The table lists defect formation energy and density of states near the Fermi level for 10 point defects in crystals that contain sulfur, all calculated with optB88-vdW in CP2K.

```
crystal    crystal structure                                                      defect  defect formation energy (eV)  DOS within 0.4 eV of the Fermi level (states/eV per atom)
TaWSe3S                 P3m1                          Se-on-S antisite, cell of 24 atoms                         0.595                                                      0.361
TaSn4S10               P-3m1                   S vacancy (site 3 of 5), cell of 44 atoms                         2.102                                                      0.275
ReMo3S8                 Pmm2                   S vacancy (site 4 of 4), cell of 23 atoms                         2.110                                                      0.238
NbSnS4                 P-3m1                  S vacancy (next to 3 Nb), cell of 23 atoms                         2.507                                                      0.308
TaMoSe2S2              P-6m2                                Se vacancy, cell of 23 atoms                         2.926                                                      0.478
VReMo2S8                Pmm2  Mo-on-S antisite (next to 2 Mo and 1 Re), cell of 24 atoms                         3.082                                                      0.326
TaWMoS6                    –   S vacancy (next to 1 Ta and 2 W), sheet, cell of 26 atoms                         3.487                                                      0.433
Pt3Se4S2                P3m1                  Pt vacancy (site 3 of 3), cell of 35 atoms                         3.502                                                      0.380
TaWTeS3                 P3m1             W-on-S antisite (site 2 of 3), cell of 24 atoms                         4.541                                                      0.412
Ta2WMoS8                Pmm2                  Ta vacancy (site 2 of 2), cell of 23 atoms                         6.468                                                      0.526
```

As a rule, a higher defect formation energy goes with a higher density of states near the Fermi level in this table. Compare the Pt vacancy in Pt3Se4S2 with the Se vacancy in TaMoSe2S2: the Pt vacancy in Pt3Se4S2 has the higher defect formation energy, 3.502 eV against 2.926 eV, and still its density of states near the Fermi level (0.380 states/eV per atom) is lower than that of the Se vacancy in TaMoSe2S2 (0.478 states/eV per atom). Defect energies are given for neutral defects, with atoms exchanged with the pure elements.